Listed below are 7 crystals of space group R-3m with their maximum atomic spin moments, as obtained from PBEsol calculations in FLEUR. Relaxed structures from LDA served as input for the calculations reported here. The mean atomic mass listed in the table follows from the formula of each crystal rather than from the computed results.

```
crystal     max. spin moment of an atom (μB)  mean atomic mass (u)
NiPt                                   0.791                 126.9
CoIr                                   1.426                 125.6
FeIr                                   2.336                 124.0
CoPd                                   1.907                  82.7
Er2Al3Cu                               2.463                  79.8
Mn2Co4GeSb                             3.094                  67.5
LaNdH6                                 3.116                  36.1
```

The largest maximum atomic spin moment in the table is found for LaNdH6 (3.116 μB), the smallest for NiPt (0.791 μB). In general, a larger maximum atomic spin moment goes with a lower mean atomic mass in this table, although the relation does not hold for every pair. Against this tendency, the mean atomic mass of FeIr (124.0 u) is higher than that of CoPd (82.7 u), even though the maximum atomic spin moment of FeIr (2.336 μB) is larger than that of CoPd (1.907 μB).